Calculated outward shift of the neighbours, defect formation energy, gap between filled and empty levels and maximum shift of a host atom of selenium vacancies

Calculations with PBE+D3(BJ) in GPAW have now been completed for 11 selenium vacancies, and the table presents the resulting outward shift of the neighbours, defect formation energy, gap between filled and empty levels and maximum shift of a host atom.

| crystal | crystal structure | defect | mean outward shift of neighbours (Å) | defect formation energy (eV) | gap between filled and empty levels (eV) | max. shift of a host atom (Å) |
|---|---|---|---|---|---|---|
| Ga8Se7S | P3m1 | Se vacancy (site 3 of 7), cell of 47 atoms | -0.39 | 2.8 | 0.5 | 0.39 |
| Ga2TeSe | R3m | Se vacancy, cell of 27 atoms | -0.28 | 3.2 | 0.1 | 0.31 |
| Ga4SeS3 | P3m1 | Se vacancy, −2.4% biaxial strain in the (0001) plane, cell of 31 atoms | -0.25 | 2.0 | 0.7 | 0.27 |
| HfSeS | P3m1 | Se vacancy (site 1 of 4), cell of 35 atoms | 0.32 | 3.5 | 0.0 | 0.34 |
| W2SeS3 | P-3m1 | Se vacancy, cell of 35 atoms | -0.06 | 2.7 | 0.3 | 0.07 |
| GaSe | R3m | Se vacancy (site 1 of 2), −1.5% biaxial strain in the (0001) plane, cell of 27 atoms | -0.33 | 2.5 | 0.7 | 0.39 |
| Ga8TeSe7 | P3m1 | Se vacancy (site 1 of 7), cell of 47 atoms | -0.34 | 3.0 | 0.1 | 0.34 |
| In2SeS | P-3m1 | Se vacancy, cell of 31 atoms | -0.27 | 2.1 | 0.5 | 0.28 |
| Ga4Se3S | P3m1 | Se vacancy (site 3 of 3), cell of 31 atoms | -0.22 | 2.8 | 0.4 | 0.22 |
| W4Se7S | P3m1 | Se vacancy (site 3 of 7), cell of 35 atoms | -0.08 | 3.1 | 0.6 | 0.09 |
| MoSeS | P-6m2 | Se vacancy, cell of 23 atoms | -0.05 | 2.9 | 0.3 | 0.06 |

On the whole, maximum shift of a host atom and outward shift of the neighbours move in opposite directions across the table, although individual crystals depart from this. This does not hold for the Se vacancy in HfSeS and the Se vacancy in Ga4Se3S. The maximum shift of a host atom is 0.34 Å for the Se vacancy in HfSeS and 0.22 Å for the Se vacancy in Ga4Se3S, while the outward shift of the neighbours is 0.32 Å and -0.22 Å, so the outward shift of the neighbours of the Se vacancy in HfSeS is larger. Taking separately the 6 crystals that contain gallium, one obtains a mean maximum shift of a host atom of 0.32 Å. The other crystals give a mean of 0.17 Å.

The energies listed are for neutral defects, the atoms being exchanged with the pure elements.